I calculated the volume per atom and band gap of 12 crystals of space group P4/nmm with PBE+D3, using CP2K 2026.2, and the values are collected below. I list the mean atomic mass for reference. It comes from the formula, not from the calculations.

| crystal | volume per atom (Å³) | band gap (eV) | mean atomic mass (u) |
|---|---|---|---|
| CdSnO2 | 16.94 | 1.1 | 65.78 |
| CuSnO2 | 14.98 | 0.0 | 53.56 |
| RbCuTe | 29.35 | 0.5 | 92.20 |
| LaCuSb2 | 24.82 | 0.0 | 111.49 |
| LiHO | 8.43 | 4.2 | 7.98 |
| MgSnO2 | 15.33 | 1.6 | 43.75 |
| LaCuSeO | 18.09 | 1.6 | 74.36 |
| AgI | 31.74 | 1.3 | 117.39 |
| BaSnF4 | 18.40 | 3.7 | 55.34 |
| Ag2IBr | 26.47 | 0.7 | 105.64 |
| CuBiTeO | 19.54 | 0.0 | 104.03 |
| SrSbP | 29.12 | 0.0 | 80.12 |

The volume per atom ranges from 8.43 Å³ for LiHO to 31.74 Å³ for AgI. In general, where the volume per atom is larger, the mean atomic mass tends to be higher too. This does not hold for RbCuTe and LaCuSb2. With 29.35 Å³ against 24.82 Å³, RbCuTe has the larger volume per atom, yet its mean atomic mass is lower: 92.20 u against 111.49 u. SrSbP likewise does not follow the tendency when compared with CuBiTeO. Its volume per atom is larger (29.12 Å³ versus 19.54 Å³), but its mean atomic mass is lower (80.12 u versus 104.03 u). The 6 crystals that contain oxygen have a mean volume per atom of 15.55 Å³, the others one of 26.65 Å³.